## Effective hole mass, mean nearest-neighbour distance and density of crystals of four elements

Below are the effective hole mass, mean nearest-neighbour distance and density of 17 crystals of four elements. The values are results of HSE06 calculations carried out with VASP.

```
crystal	hole mass (mₑ)	mean nearest-neighbour distance (Å)	density (g/cm³)
CdAg2SiTe4 (I-42m)	0.249	2.638	5.68
Cu2ZnSnS4 (I-4)	0.435	2.343	4.53
Zn4Si3SnP8 (C2)	0.337	2.294	3.71
Cu2HgSiS4 (I-42m)	0.544	2.241	5.15
MgGeSbAs (P-4)	0.174	2.565	4.40
AlGaAu2S4 (I-4)	0.560	2.332	6.11
Ca2SiSnP4 (I-4)	0.440	2.427	3.02
Mg2GaAgS4 (I-42m)	1.919	2.361	3.32
AlGa3Sb3P (R3m)	0.139	2.513	4.93
Be2SiSnSb4 (I-4)	0.163	2.507	5.19
CsRb3Pb4Br12 (Im-3m)	0.171	3.218	4.30
Al4Sb2AsP (Cm)	0.250	2.470	3.77
MgNbVO6 (Cm)	2.016	1.797	4.17
GaCdSbSe (R3m)	0.124	2.569	5.49
Na2AlBSe4 (I-4)	0.503	2.322	3.61
In2AgAsSe2 (I-4m2)	0.161	2.634	5.57
AlGaTeS2 (Pmm2)	2.015	2.343	3.69
```

The effective hole mass ranges from 0.124 mₑ for GaCdSbSe to 2.016 mₑ for MgNbVO6. For most crystals in the table, a larger mean nearest-neighbour distance corresponds to a smaller effective hole mass. The trend is broken by Mg2GaAgS4 and Zn4Si3SnP8. With 2.361 Å, Mg2GaAgS4 has a larger mean nearest-neighbour distance than Zn4Si3SnP8 with 2.294 Å, but the effective hole mass of Mg2GaAgS4 (1.919 mₑ) is larger than that of Zn4Si3SnP8 (0.337 mₑ). Cu2ZnSnS4 and Mg2GaAgS4 have nearly the same mean nearest-neighbour distance (2.343 Å and 2.361 Å) but clearly different effective hole masses (0.435 mₑ and 1.919 mₑ). The 3 crystals that contain magnesium have a mean effective hole mass of 1.370 mₑ. For the others, the mean is 0.435 mₑ.